### A comparison of surface energy and mean nearest-neighbour distance among films that contain gallium

The surface energy and mean nearest-neighbour distance shown below for 11 films that contain gallium were calculated with PET-OMat-S, with every run done in UPET.

| crystal | crystal structure | film | surface energy (J/m²) | mean nearest-neighbour distance (Å) |
|---|---|---|---|---|
| AlGa3PN3(010) | Cm | 5.0 Å | 1.0 | 1.94 |
| GaIn2As2P(100) | I-4m2 | 4.2 Å | 0.4 | 2.49 |
| AlGaO3(11-20) | R3c | 9.8 Å | 1.5 | 1.87 |
| AlGa3As2P2(11-20) | R3m | 5.9 Å | 0.7 | 2.40 |
| Al2Ga2SbAs3(11-20) | R3m | 6.2 Å | 0.6 | 2.50 |
| GaAlN2(11-20) | R-3m | 4.4 Å | 2.5 | 2.02 |
| Al2GaIn2P5(010) | Cm | 6.0 Å | 0.8 | 2.39 |
| GaAlP2(010) | Pmc2_1 | 6.7 Å | 0.6 | 2.32 |
| GaInBiAs(11-20) | R3m | 4.4 Å | 0.3 | 2.58 |
| GaIn2Sb3(11-20) | P3m1 | 4.5 Å | 0.3 | 2.74 |
| Sc3Ga2N5(001) | C2/m | 4.9 Å | 1.7 | 2.02 |

Of all the crystals in the table, GaIn2Sb3(11-20) has the largest mean nearest-neighbour distance (2.74 Å) and AlGaO3(11-20) has the smallest mean nearest-neighbour distance (1.87 Å). Crystals with a higher surface energy tend to have a smaller mean nearest-neighbour distance, though not without exceptions. The trend has exceptions. GaAlN2(11-20) has a higher surface energy than AlGaO3(11-20) (2.5 J/m² against 1.5 J/m²), yet its mean nearest-neighbour distance, 2.02 Å, is larger than that of AlGaO3(11-20), 1.87 Å.